**Notes on effective electron mass and volume per atom in crystals of space group Cm**

The table lists effective electron mass and volume per atom for 14 crystals of space group Cm, all calculated with PBE in Quantum ESPRESSO.

| crystal | electron mass (mₑ) | volume per atom (Å³) |
|---|---|---|
| Al2GaBN4 | 0.36 | 9.70 |
| Sc2AlGaO6 | 0.46 | 11.38 |
| Ga3InO6 | 0.19 | 11.75 |
| Al3BiO6 | 1.22 | 12.05 |
| MgZn3O4 | 0.21 | 12.32 |
| NaLi2C3N3O3 | 0.68 | 12.70 |
| Zn2GaIn3O8 | 0.16 | 12.77 |
| YScGa4N6 | 0.42 | 13.10 |
| MgZn3Cd2O6 | 0.13 | 13.72 |
| Si10GeSn | 0.27 | 21.76 |
| Ga4As3P | 0.03 | 22.98 |
| AlGa2InSe6 | 0.16 | 26.31 |
| Mg2Cd2TeSe3 | 0.13 | 29.98 |
| MgZnCd2Te4 | 0.09 | 34.14 |

Of all entries, Al3BiO6 shows the largest effective electron mass (1.22 mₑ) and Ga4As3P the smallest (0.03 mₑ). Where the effective electron mass is larger, the volume per atom tends to be smaller. The trend fails for YScGa4N6 and Ga3InO6. Although the effective electron mass of YScGa4N6 is larger (0.42 mₑ, against 0.19 mₑ), its volume per atom is larger, at 13.10 Å³ against 11.75 Å³. Taking only the 4 crystals that contain aluminium gives a mean effective electron mass of 0.55 mₑ. All other entries give 0.23 mₑ.

PBE generally overestimates volumes a little. Densities are therefore slightly underestimated.